### Films with (110) faces that contain selenium compared by mean nearest-neighbour distance and surface energy

Below are PET-OMAD-S values of mean nearest-neighbour distance and surface energy for 8 films with (110) faces that contain selenium, obtained with UPET 0.3.1.

```
crystal,crystal structure,film,mean nearest-neighbour distance (Å),surface energy (J/m²)
InCuSe2(110),I-42d,8.3 Å,2.3983,0.37
BeSe(110),zinc blende,9.1 Å,2.1786,0.62
LiAsSe2(110),C2/m,5.4 Å,2.4360,0.15
ZnSe(110),zinc blende,8.0 Å,2.3906,0.39
CdSe(110),rock salt,8.0 Å,2.6523,0.53
MgSe(110),zinc blende,12.6 Å,2.5303,0.48
AlGeAsSe(110),P4/mmm,5.5 Å,2.5366,0.25
PbSe(110),rock salt,17.4 Å,2.9035,0.39
```

Surface energy and mean nearest-neighbour distance show no clear relation in this table. Extremes of surface energy: BeSe(110) at 0.62 J/m² and LiAsSe2(110) at 0.15 J/m².